Computed minimum direct gap and ionisation energy of films that contain arsenic

The table lists minimum direct gap and ionisation energy for 7 films that contain arsenic. We compute every value with PBE, running SIESTA 5.4.2. Before these calculations, we relax the crystal structures with a different method, PBEsol.

```
crystal,crystal structure,film,minimum direct gap (eV),ionisation energy (eV)
Ga3SbAs2(100),Imm2,6.2 Å,0.679,4.7
GaAs(10-10),wurtzite,13.9 Å,0.961,4.8
AlGa2SbAs2(010),Imm2,8.3 Å,1.074,4.7
Ga3In2SbAs4(010),Cm,8.4 Å,1.202,4.8
Ga3InAs4(010),Cm,10.2 Å,1.212,5.0
AlGaIn3As5(11-20),R3m,4.2 Å,1.899,5.1
AlIn4As2P3(11-20),R3m,4.2 Å,2.038,5.3
```

If we compare any two crystals, the one with the larger minimum direct gap most often has the higher ionisation energy as well. One exception shows up with AlGa2SbAs2(010) and GaAs(10-10): AlGa2SbAs2(010) has the larger minimum direct gap (1.074 eV against 0.961 eV), and still its ionisation energy is lower, 4.7 eV against 4.8 eV. Among these crystals, 4 contain indium. Their minimum direct gap averages 1.588 eV, compared with 0.905 eV for the others.